# Calculated values of lattice parameter a and density for a set of crystals of space group P4/nmm that contain platinum

Here you will find 6 crystals of space group P4/nmm that contain platinum together with their lattice parameter a and density. Every value comes from a PBEsol calculation run in Quantum ESPRESSO.

```
crystal   a (Å)  density (g/cm³)
AuPt      2.810           20.432
TaPtGe    3.889           14.889
TiPt      3.317           12.886
VNiPt     4.019           11.681
HfPtSiP   3.695           11.480
SrPt2As2  4.430           10.641
```

Crystals with a higher density tend to have a smaller lattice parameter a, though not in every case. One exception is TaPtGe. Its density is higher than that of TiPt (14.889 g/cm³ against 12.886 g/cm³), yet its lattice parameter a is larger (3.889 Å against 3.317 Å). The lattice parameter a spans from 2.810 Å for AuPt up to 4.430 Å for SrPt2As2.